Films with (001) faces: band gap, electron affinity and ionisation energy

For 11 films with (001) faces, the band gap, electron affinity and ionisation energy given here were calculated with PBEsol, using VASP.

| crystal | crystal structure | film | band gap (eV) | electron affinity (eV) | ionisation energy (eV) |
|---|---|---|---|---|---|
| KNaH2(001) | – | 11 Å, Na at the surface | 2.8 | 1.608 | 4.364 |
| HfSO(001) | P2_13 | 5.7 Å | 2.6 | 3.157 | 5.743 |
| ZrO2(001) | rutile | 4.8 Å | 2.5 | 2.157 | 4.686 |
| YNbO4(001) | P2_1 | 5.3 Å | 2.4 | 1.241 | 3.618 |
| Mg2ZnO3(001) | C2/m | 5.7 Å | 2.0 | 3.806 | 5.803 |
| Na3AsS4(001) | I-43m | 10.5 Å | 1.8 | 4.196 | 5.973 |
| AlGaS3(001) | C2/m | 20.3 Å | 1.2 | 5.287 | 6.522 |
| MgZn2O3(001) | Immm | 18.0 Å | 0.9 | 4.842 | 5.791 |
| CdSb(001) | Pbca | 4.3 Å | 0.9 | 3.518 | 4.450 |
| PbSe(001) | rock salt | 9.1 Å | 0.7 | 3.777 | 4.458 |
| Si(001) | Cmcm | 6.3 Å, H-capped | 0.6 | 3.863 | 4.492 |

A tendency can be seen for the ionisation energy to be higher in those crystals whose electron affinity is larger. An exception is CdSb(001) compared with ZrO2(001): its electron affinity is larger, 3.518 eV against 2.157 eV, yet its ionisation energy, 4.450 eV, is lower than the 4.686 eV of ZrO2(001). Separating the 3 crystals that contain sulfur from the others gives mean electron affinity values of 4.213 eV and 3.102 eV respectively.